Computed elastic constant C44 and transverse speed of sound: crystals of space group P4/mmm that contain oxygen

In this example we computed the elastic constant C44 and transverse speed of sound of 17 crystals of space group P4/mmm that contain oxygen. Every calculation used SevenNet-0 and was run in SevenNet 0.13.0.

```
crystal    C44 (GPa)  transverse speed of sound (km/s)
LaYAl2O6       112.8                               4.3
MgZrAl2O6       86.9                               4.8
LaTiAl2O6       74.2                               4.1
Ba2RuSnO6       72.0                               3.2
KSrTi2O6        70.5                               4.2
BaHf2SnO6       67.0                               3.2
SrCaSn2O6       66.6                               3.7
Ba2NbInO6       65.0                               3.3
KLaZr2O6        63.1                               3.9
Ca2VFeO6        62.7                               4.2
LiNiO2          61.5                               3.6
CaHf2PbO6       61.1                               3.2
Zr2Hf2O         57.4                               2.4
NaPbO2          47.1                               2.5
SrCaTa2O6       31.5                               2.8
LaTiSO2         25.3                               3.1
LiAgO           17.1                               2.5
```

Of all the crystals, LaYAl2O6 had the highest elastic constant C44 (112.8 GPa), while LiAgO had the lowest (17.1 GPa). Next we compared the transverse speed of sound with the elastic constant C44. Crystals with a higher transverse speed of sound mostly had a higher elastic constant C44 as well, though not in every case.

The trend breaks for Ca2VFeO6 and Ba2RuSnO6. Although the transverse speed of sound of Ca2VFeO6 is higher (4.2 km/s, compared with 3.2 km/s for Ba2RuSnO6), the elastic constant C44 of Ca2VFeO6 is lower (62.7 GPa, compared with 72.0 GPa). The 3 crystals that contain aluminium had a mean elastic constant C44 of 91.3 GPa. For the other crystals the mean was 54.9 GPa.